Below are the electron affinity, minimum direct gap and ionisation energy for 6 sheets that contain selenium. I obtained every value from WC calculations run in PySCF. I did not relax the structures in this step. They come from an earlier relaxation with PBE+D3(BJ).

| crystal | form | electron affinity (eV) | minimum direct gap (eV) | ionisation energy (eV) |
|---|---|---|---|---|
| WSe2 | single layer | 3.420 | 1.681 | 5.1 |
| MoSe2 | single layer | 3.798 | 1.571 | 5.4 |
| PtSe2 | parallel, Se over Pt | 4.512 | 1.077 | 5.1 |
| PtSnSe4 | 2 layers | 4.635 | 0.899 | 5.3 |
| HfSe2 | 2 layers | 5.152 | 1.405 | 5.6 |
| TiSe2 | parallel, Se over Se | 5.728 | 0.678 | 6.0 |

On the whole, a higher ionisation energy is mostly found in the crystals whose electron affinity is larger. I note an exception in PtSe2 compared with MoSe2: its electron affinity is larger (4.512 eV versus 3.798 eV), while its ionisation energy is lower (5.1 eV versus 5.4 eV).